**Crystals of space group I-42d compared by volume per atom and formation energy**

Calculations with PET-OMat-S in UPET give the volume per atom and formation energy shown here. The set holds 10 crystals of space group I-42d. The calculations do not give the mean atomic mass. It follows directly from the formula.

| crystal | volume per atom (Å³) | mean atomic mass (u) | formation energy (eV/atom) |
|---|---|---|---|
| AlAgTe2 | 31.5 | 97.5 | -0.3689 |
| SiGe2Sn | 25.5 | 73.0 | 0.0453 |
| GaAlAs2 | 23.7 | 61.6 | -0.4049 |
| CuSnP2 | 21.6 | 61.1 | -0.0267 |
| SnS2 | 30.9 | 60.9 | -0.3295 |
| LiGaSe2 | 24.1 | 58.7 | -0.9162 |
| InAlN2 | 13.1 | 42.5 | -0.6842 |
| HfSi2N4 | 10.6 | 41.5 | -1.2022 |
| GaAlP2 | 20.9 | 39.7 | -0.5239 |
| GaAlN2 | 11.2 | 31.2 | -0.9825 |

In most cases, the mean atomic mass is higher when the volume per atom is larger. This is a tendency, not a law. Take SnS2 and GaAlAs2. SnS2 has the larger volume per atom, 30.9 Å³ against 23.7 Å³. But its mean atomic mass is lower, 60.9 u against 61.6 u. The 3 crystals that contain nitrogen have a mean volume per atom of 11.6 Å³. The others average 25.5 Å³. In the series GaAlN2 11.2 Å³, GaAlP2 20.9 Å³, GaAlAs2 23.7 Å³, only one element is replaced, down the same group. The volume per atom grows step by step. By volume per atom, AlAgTe2 and SnS2 are almost equal (31.5 Å³ and 30.9 Å³). By mean atomic mass, they are not: 97.5 u against 60.9 u.